The table below collects the bulk modulus, elastic constant C33 and density for 11 crystals of space group I4_1/amd, computed with PET-MAD-S 1.6 in UPET. As for the mean atomic mass, that's read straight off the formula rather than computed.

\begin{tabular}{lrrrr}
\hline
crystal & bulk modulus (GPa) & mean atomic mass (u) & C33 (GPa) & density (g/cm³) \\
\hline
TiRu2 & 207.69 & 83.3 & 232.27 & 9.66 \\
HfO2 & 183.39 & 70.2 & 217.00 & 8.29 \\
WPbO4 & 68.67 & 75.8 & 142.55 & 7.28 \\
La2BiTe & 48.40 & 153.6 & 116.62 & 7.19 \\
ScInN2 & 194.19 & 46.9 & 306.66 & 6.53 \\
V2N & 240.91 & 38.6 & 371.57 & 6.09 \\
ZrTiC2 & 215.67 & 40.8 & 471.15 & 5.76 \\
SrWO4 & 67.65 & 55.9 & 148.88 & 5.49 \\
CaWO4 & 79.71 & 48.0 & 154.71 & 5.28 \\
SiO2 & 239.04 & 20.0 & 375.94 & 3.91 \\
BaLi4P2 & 29.23 & 32.4 & 71.94 & 2.14 \\
\hline
\end{tabular}

Nothing in the table has an elastic constant C33 above that of ZrTiC2, 471.15 GPa, or below that of BaLi4P2, 71.94 GPa. Broadly, crystals with a higher elastic constant C33 also have a higher bulk modulus, though not every pair follows this. Not every pair fits. With 471.15 GPa, ZrTiC2 has a higher elastic constant C33 than V2N (371.57 GPa), and still its bulk modulus of 215.67 GPa is lower than that of V2N, 240.91 GPa. Here's one grouping: 3 crystals that contain tungsten, with a mean elastic constant C33 of 148.71 GPa, and the others, with a mean of 270.39 GPa.